Elastic constant C12, maximum zone-centre phonon frequency without LO shift and Young's modulus for a set of crystals of space group P3m1 that contain nitrogen

The table below gives calculated values of the elastic constant C12, maximum zone-centre phonon frequency without LO shift and Young's modulus for 11 crystals of space group P3m1 that contain nitrogen. All calculations used PET-OMAD-S as implemented in UPET 0.3.1.

```
crystal,C12 (GPa),"max. phonon at Γ, no LO shift (cm⁻¹)",Young's modulus (GPa)
In2PN,58,479.7,93.62
AlGa2In3N6,108,730.8,177.64
Al2Ga4PN5,111,762.6,206.60
AlGa5PN5,112,750.0,205.36
ScAlGa4N6,119,747.7,206.29
Hf2TiCN2,125,634.3,410.06
ZrHfCN,129,630.9,198.30
ZrNb2CN2,152,620.9,338.36
ZrNbCN,159,701.5,363.55
Ta2NbCN2,165,657.8,443.95
TaW2Mo3N6,183,725.3,144.46
```

In the present data, maximum zone-centre phonon frequency without LO shift and elastic constant C12 vary largely independently of each other. The maximum zone-centre phonon frequency without LO shift hardly distinguishes AlGa2In3N6 (730.8 cm⁻¹) from TaW2Mo3N6 (725.3 cm⁻¹), but the elastic constant C12 does, at 108 GPa and 183 GPa. It should be kept in mind that calculations of this kind say nothing about whether all of these crystals can be made. Several exist only on paper.